Band gaps of crystals of space group Fm-3m

8 crystals of space group Fm-3m listed. Their band gaps were calculated with RPBE, run in ABINIT. Note on geometry. Relaxed earlier with PBE, a different method. Mean atomic mass here is a formula value, not an output of the runs.

| crystal | mean atomic mass (u) | band gap (eV) |
|---|---|---|
| SrTi2PbO6 | 49 | 1.97 |
| Ba2HfTiO6 | 60 | 2.44 |
| Sr2HfTiO6 | 50 | 2.58 |
| BaSrZr2O6 | 50 | 3.30 |
| HfTiPb2O6 | 74 | 2.51 |
| Mg2HfTiO6 | 37 | 1.34 |
| ScTaPb2O6 | 74 | 2.75 |
| TaPb2BiO6 | 90 | 0.87 |

Band gap runs from 0.87 eV for TaPb2BiO6 up to 3.30 eV for BaSrZr2O6. Checked band gap against mean atomic mass. No clear relation in this set.